PBEsol calculations in VASP supplied the mean nearest-neighbour distance, formation energy and maximum atomic spin moment of the 7 crystals that contain chromium in the following table. The mean atomic mass is not a calculated result. It follows directly from the chemical formula.

| crystal | structure | mean nearest-neighbour distance (Å) | formation energy (eV/atom) | max. spin moment of an atom (μB) | mean atomic mass (u) |
|---|---|---|---|---|---|
| YCrO3 | cubic perovskite | 2.043 | -2.626 | 2.580 | 37.8 |
| Li2Cr3SeO8 | R-3m | 1.965 | -1.803 | 2.629 | 26.9 |
| Mn2CrO4 | C2/c | 1.933 | -1.754 | 4.103 | 32.3 |
| CrNiBi2O6 | P4mm | 1.975 | -1.322 | 2.245 | 62.5 |
| Ti3CrCu2S8 | R-3m | 2.268 | -1.090 | 2.594 | 41.4 |
| Cr2NiS4 | spinel | 2.202 | -0.676 | 2.468 | 41.6 |
| Cr5AlSi4 | P4/mmm | 2.483 | -0.110 | 1.792 | 39.9 |

The maximum atomic spin moment ranges from 1.792 μB for Cr5AlSi4 to 4.103 μB for Mn2CrO4. Sorting the table by maximum atomic spin moment shows the mean nearest-neighbour distance decreasing for the most part. An exception is Ti3CrCu2S8: its maximum atomic spin moment is larger than that of CrNiBi2O6 (2.594 μB against 2.245 μB), yet its mean nearest-neighbour distance is larger (2.268 Å against 1.975 Å). Averaged over the 4 crystals that contain oxygen, the maximum atomic spin moment is 2.889 μB, against 2.285 μB for the others.